Data set: crystals of space group I4/mmm and their volume per atom and density

Below are 13 crystals of space group I4/mmm. Their volume per atom and density were computed at the PET-OMat-S level with UPET. Note on the mass column: it comes from the formula alone, not from the calculations.

```json
[
  {"crystal": "Hf2Pd", "mean atomic mass (u)": 154.5, "volume per atom (Å³)": 19.552, "density (g/cm³)": 13.1},
  {"crystal": "VRh2Sn", "mean atomic mass (u)": 93.9, "volume per atom (Å³)": 15.431, "density (g/cm³)": 10.1},
  {"crystal": "Zr2Pb3S7", "mean atomic mass (u)": 85.7, "volume per atom (Å³)": 25.550, "density (g/cm³)": 5.6},
  {"crystal": "La2PtO4", "mean atomic mass (u)": 76.7, "volume per atom (Å³)": 15.246, "density (g/cm³)": 8.4},
  {"crystal": "Al2CoIr", "mean atomic mass (u)": 76.3, "volume per atom (Å³)": 12.789, "density (g/cm³)": 9.9},
  {"crystal": "Co2Ag", "mean atomic mass (u)": 75.2, "volume per atom (Å³)": 13.261, "density (g/cm³)": 9.4},
  {"crystal": "Se7S", "mean atomic mass (u)": 73.1, "volume per atom (Å³)": 22.036, "density (g/cm³)": 5.5},
  {"crystal": "FeCo2Pd", "mean atomic mass (u)": 70.0, "volume per atom (Å³)": 12.319, "density (g/cm³)": 9.4},
  {"crystal": "CoIr2Si6", "mean atomic mass (u)": 68.0, "volume per atom (Å³)": 14.701, "density (g/cm³)": 7.7},
  {"crystal": "MnFe6Co", "mean atomic mass (u)": 56.1, "volume per atom (Å³)": 11.364, "density (g/cm³)": 8.2},
  {"crystal": "Sr3Fe2O6", "mean atomic mass (u)": 42.8, "volume per atom (Å³)": 14.357, "density (g/cm³)": 4.9},
  {"crystal": "V2S5", "mean atomic mass (u)": 37.5, "volume per atom (Å³)": 29.634, "density (g/cm³)": 2.1},
  {"crystal": "Li2Sc", "mean atomic mass (u)": 19.6, "volume per atom (Å³)": 20.295, "density (g/cm³)": 1.6}
]
```

The highest density in the table belongs to Hf2Pd, at 13.1 g/cm³. The lowest belongs to Li2Sc, at 1.6 g/cm³. The density and the mean atomic mass go roughly hand in hand here. A higher density generally comes with a higher mean atomic mass. An example against the trend is FeCo2Pd compared with Zr2Pb3S7. With 9.4 g/cm³ against 5.6 g/cm³, FeCo2Pd has the higher density. Its mean atomic mass, however, is lower: 70.0 u against 85.7 u. The density of a crystal is its mean atomic mass divided by its volume per atom. For Zr2Pb3S7 the mean atomic mass is the larger one. Its volume per atom, however, is 25.550 Å³, compared with 12.319 Å³ for FeCo2Pd. This larger volume makes Zr2Pb3S7 the less dense of the two. Consider only the 3 crystals that contain sulfur. Their mean density comes to 4.4 g/cm³. The remaining crystals give a mean of 8.3 g/cm³.